Runs in SIESTA with PW91 gave the Young's modulus and volume per atom of the 9 crystals that contain bismuth listed in the table.

| crystal | Young's modulus (GPa) | volume per atom (Å³) |
|---|---|---|
| KMgBi (P4/nmm) | 32.24 | 34.52 |
| KBiTe2 (R-3m) | 37.89 | 37.84 |
| NaBiTe2 (R-3m) | 43.05 | 33.65 |
| TlBiTe2 (R-3m) | 43.97 | 36.19 |
| LiBiTe2 (R-3m) | 48.75 | 29.96 |
| AlInBi2 (Amm2) | 55.09 | 29.12 |
| Li3Bi (Fm-3m) | 55.37 | 19.26 |
| AlIn3BiAs3 (Amm2) | 56.69 | 30.72 |
| TaNbBi2 (Imm2) | 114.70 | 23.66 |

In most cases, a crystal with a higher Young's modulus showed a smaller volume per atom. Against this tendency, the volume per atom of AlIn3BiAs3 (30.72 Å³) was larger than that of AlInBi2 (29.12 Å³), even though AlIn3BiAs3 had the higher Young's modulus (56.69 GPa against 55.09 GPa).

The highest Young's modulus in the table was found for TaNbBi2, at 114.70 GPa. The lowest Young's modulus was that of KMgBi, at 32.24 GPa. Series: LiBiTe2 48.75 GPa, NaBiTe2 43.05 GPa, KBiTe2 37.89 GPa. Down the group, the Young's modulus fell at each step. Although the Young's modulus was almost equal for AlInBi2 and Li3Bi (55.09 GPa, 55.37 GPa), the volume per atom was 29.12 Å³ for AlInBi2 and 19.26 Å³ for Li3Bi.